With PBE in SIESTA 5.4.2, we calculate the surface energy and band gap of 11 films with (010) faces that contain sulfur and list them below.

```
crystal         crystal structure    film  surface energy (J/m²)  band gap (eV)
Ti2SO(010)                   Imm2   6.1 Å                  1.531            0.0
Nb2SnS(010)                  Imm2   7.1 Å                  1.525            0.0
InS(010)                     Pnnm  16.0 Å                  0.759            0.0
MgMnS2(010)                    Cm   3.6 Å                  0.454            0.6
ZnCd2Se2S(010)                 Cm   8.4 Å                  0.337            1.8
Ge2TeS(010)                    Cm   6.0 Å                  0.334            0.9
Cd4Se3S(010)                   Cm   6.5 Å                  0.307            2.0
Ag2S(010)                    Cmcm  14.8 Å                  0.226            1.4
Pb3TeSeS(010)                Imm2   9.5 Å                  0.214            0.9
Sn2Pb3S5(010)                C2/m   4.2 Å                  0.199            1.6
GaInS3(010)                    Cm   7.6 Å                  0.176            1.6
```

The mean band gap comes to 1.6 eV for the 3 crystals that contain selenium, against 0.8 eV for the rest. The band gap and the surface energy mostly move in opposite directions in this table. ZnCd2Se2S(010) and Pb3TeSeS(010) break the tendency. The band gap is larger for ZnCd2Se2S(010) (1.8 eV, against 0.9 eV), while the surface energy is higher for ZnCd2Se2S(010) (0.337 J/m², against 0.214 J/m²).